Using UPET at the PET-OMat-S level, the Debye temperature, longitudinal speed of sound, density and Young's modulus were obtained for 7 crystals that contain ruthenium. They are listed below.

\begin{tabular}{lrrrrr}
\hline
crystal & structure & elastic Debye temperature (K) & longitudinal speed of sound (km/s) & density (g/cm³) & Young's modulus (GPa) \\
\hline
CoNiPtRu & Pmmm & 393 & 5.09 & 13.35 & 264.76 \\
TaNbRu2 & P4/mmm & 328 & 5.16 & 12.22 & 202.42 \\
Ni3IrRu4 & Fmm2 & 425 & 5.71 & 12.43 & 292.39 \\
Ru3W & Cu3Au type & 453 & 5.95 & 14.08 & 395.43 \\
Hf2TiRuN4 & Pmmm & 482 & 6.08 & 10.79 & 289.48 \\
Al5NiCuRu3 & Pm & 517 & 6.50 & 7.05 & 242.69 \\
RuOs3P8 & C2/m & 523 & 6.62 & 8.53 & 320.63 \\
\hline
\end{tabular}

There is a general tendency for the density to decrease as the longitudinal speed of sound increases. Ru3W and TaNbRu2 go against this: Ru3W has the higher longitudinal speed of sound (5.95 km/s against 5.16 km/s), yet its density is higher (14.08 g/cm³ against 12.22 g/cm³). The density ranges from 7.05 g/cm³ for Al5NiCuRu3 to 14.08 g/cm³ for Ru3W.